### Calculated minimum optical phonon frequencies of crystals that contain boron

Listed below are 6 crystals that contain boron together with their minimum optical phonon frequencies. These values were obtained from revPBE+D3(BJ) calculations in CP2K. The mean atomic mass listed in the table is obtained from the formula and not from the calculations.

| crystal | structure | min. optical phonon at Γ (cm⁻¹) | mean atomic mass (u) |
|---|---|---|---|
| LiBSe2 | P3m1 | 47.1 | 43.9 |
| Al3B2As3P2 | Imm2 | 66.3 | 38.9 |
| BAs | wurtzite | 133.7 | 42.9 |
| BaB6 | Pm-3m | 200.3 | 28.9 |
| BP | wurtzite | 218.2 | 20.9 |
| BN | wurtzite | 479.9 | 12.4 |

In general, crystals with a higher minimum optical phonon frequency have a lower mean atomic mass, although the relation is not strict. The tendency is not followed by BAs and Al3B2As3P2. Here BAs has the higher minimum optical phonon frequency, 133.7 cm⁻¹ compared with 66.3 cm⁻¹, while its mean atomic mass of 42.9 u is higher than the value of 38.9 u for Al3B2As3P2.

Substituting one element by its heavier group neighbours lowers the minimum optical phonon frequency step by step (BN 479.9 cm⁻¹, BP 218.2 cm⁻¹, BAs 133.7 cm⁻¹). At 479.9 cm⁻¹, the minimum optical phonon frequency of BN is the highest in this set. That of LiBSe2, at 47.1 cm⁻¹, is the lowest.